## Crystals of the Cu3Au type: calculated minimum optical phonon frequency, Fermi velocity and elastic constant C11

We calculate the minimum optical phonon frequency, Fermi velocity and elastic constant C11 of 10 crystals of the Cu3Au type with PBE in VASP, and the table below gives the results. The column of mean atomic masses needs no calculation, since the formula fixes it.

```
crystal  min. optical phonon at Γ (cm⁻¹)  mean Fermi velocity (×10⁵ m/s)  mean atomic mass (u)  C11 (GPa)
LaBi3                              68.02                            7.85                   191         55
Pt3Sn                              82.64                            3.00                   176        266
TiPt3                              96.84                            2.65                   158        341
AuPd3                             117.09                            2.84                   129        197
LaSn3                              52.14                            5.94                   124         81
TaRh3                             122.15                            5.09                   122        413
TiAg3                              92.34                            2.44                    93         98
Mn3Pt                             118.25                            3.58                    90        416
TaCo3                             164.95                            2.49                    89        377
Ni3Pd                             159.37                            2.52                    71        256
```

Mn3Pt has the highest elastic constant C11 in the table, 416 GPa, and LaBi3 has the lowest elastic constant C11, 55 GPa. As a tendency, the table pairs a higher elastic constant C11 with a higher minimum optical phonon frequency. The tendency does not hold for Pt3Sn and AuPd3. Although Pt3Sn has the higher elastic constant C11 of the two, 266 GPa against 197 GPa, its minimum optical phonon frequency of 82.64 cm⁻¹ is lower than the 117.09 cm⁻¹ of AuPd3. The mean elastic constant C11 comes to 341 GPa for the 3 crystals that contain platinum and to 211 GPa for the others.